**Crystals of three elements: band gap and effective hole mass from calculation**

Using rSCAN as implemented in VASP, we computed the band gap and effective hole mass of 17 crystals of three elements, and the table shows them side by side. The atomic positions and cell shapes were taken from PBEsol relaxations done beforehand.

```
crystal,band gap (eV),hole mass (mₑ)
BaLiBi (P-6m2),0.701,0.138
Al2Ga3As5 (Imm2),1.479,0.178
CsPbI3 (I4/mcm),1.690,0.206
AlB3As4 (P-43m),1.037,0.218
Al5As2P3 (Imm2),1.767,0.324
Cu2ICl (P3m1),0.922,0.602
Ag4Cl3F (P4/mmm),1.134,0.684
Ge3Sn3N8 (R-3m),0.924,0.706
Zr2HfO6 (P-3m1),3.962,0.711
CsAg2Br3 (Cmcm),2.631,1.181
Zr3TiO8 (Pmm2),2.983,1.603
HfGeO4 (Cmmm),2.233,1.639
HfSnO4 (Cmmm),3.006,1.694
YNbO4 (Cmmm),2.687,2.296
LiCrO2 (C2/m),2.547,2.413
BaPO3 (P2_1/c),5.806,3.089
CsLiO (Cmcm),1.954,3.228
```

BaLiBi has the smallest effective hole mass in the set, 0.138 mₑ, while that of CsLiO is the largest, at 3.228 mₑ. As a rule, though not without exceptions, the band gap is larger where the effective hole mass is larger.

The rule does not hold for every pair. CsLiO has a larger effective hole mass than Zr2HfO6 (3.228 mₑ against 0.711 mₑ), yet a smaller band gap (1.954 eV against 3.962 eV). Similar effective hole masses, 0.706 mₑ for Ge3Sn3N8 and 0.711 mₑ for Zr2HfO6, go here with clearly different band gaps, 0.924 eV and 3.962 eV. Among the 8 crystals that contain oxygen, the mean effective hole mass is 2.084 mₑ, compared with 0.471 mₑ among the others.